Below are the Poisson's ratio and volume per atom for 7 crystals that contain platinum. All values are my own calculations, done with PBE+D3(BJ) in the unnamed plane-wave code.

| crystal | structure | Poisson's ratio | volume per atom (Å³) |
|---|---|---|---|
| PtW3Se6S2 | P3m1 | 0.214 | 19.351 |
| TiPtSe2S2 | Pm | 0.240 | 19.422 |
| PtSe2 | Pa-3 | 0.366 | 19.478 |
| PtPbS4 | P-3m1 | 0.310 | 20.148 |
| ZrPtS4 | P-1 | 0.295 | 20.413 |
| ZrHf2PtS8 | P-1 | 0.223 | 20.799 |
| HfPt3Se8 | C2/m | 0.269 | 21.830 |

Set side by side, the volumes per atom and Poisson's ratios of these crystals show no clear pattern. For TiPtSe2S2 I get a volume per atom of 19.422 Å³ and for PtSe2 one of 19.478 Å³, so nearly the same. Their Poisson's ratios, 0.240 and 0.366, are clearly apart.